The following table gives maximum zone-centre phonon frequency without LO shift, mean nearest-neighbour distance, minimum optical phonon frequency and formation energy for each of 8 crystals that contain carbon, as calculated at the SevenNet-0+D3(BJ) level in SevenNet.

| crystal | max. phonon at Γ, no LO shift (cm⁻¹) | mean nearest-neighbour distance (Å) | min. optical phonon at Γ (cm⁻¹) | formation energy (eV/atom) |
|---|---|---|---|---|
| Si3CO8 (Cmmm) | 1040.81 | 1.637 | -881 | -1.852 |
| Sb2CO5 (Imm2) | 1459.89 | 1.729 | -238 | -1.239 |
| Si2CO6 (C222) | 1240.49 | 1.486 | -146 | -2.163 |
| SiCO4 (F222) | 1317.31 | 1.454 | -141 | -1.802 |
| TiSiCO6 (P2) | 1208.34 | 1.509 | -114 | -2.244 |
| HfSi6C7 (R3m) | 871.16 | 1.892 | 49 | -0.269 |
| Si6SnC7 (R3m) | 863.66 | 1.900 | 77 | -0.087 |
| Ge3CO8 (C2) | 1032.20 | 1.611 | 79 | -1.501 |

- The maximum zone-centre phonon frequency without LO shift ranges from 863.66 cm⁻¹ for Si6SnC7 to 1459.89 cm⁻¹ for Sb2CO5.
- The minimum optical phonon frequency and the maximum zone-centre phonon frequency without LO shift tend to move in opposite directions: a higher minimum optical phonon frequency usually comes with a lower maximum zone-centre phonon frequency without LO shift.
- An exception is found in SiCO4 and Si3CO8. The minimum optical phonon frequency is -141 cm⁻¹ for SiCO4 and -881 cm⁻¹ for Si3CO8, so SiCO4 has the higher minimum optical phonon frequency, while its maximum zone-centre phonon frequency without LO shift, 1317.31 cm⁻¹, is higher than that of Si3CO8, 1040.81 cm⁻¹.

When reading the phonon table, treat each negative frequency as an imaginary one. A structure with an imaginary frequency is not stable in this form.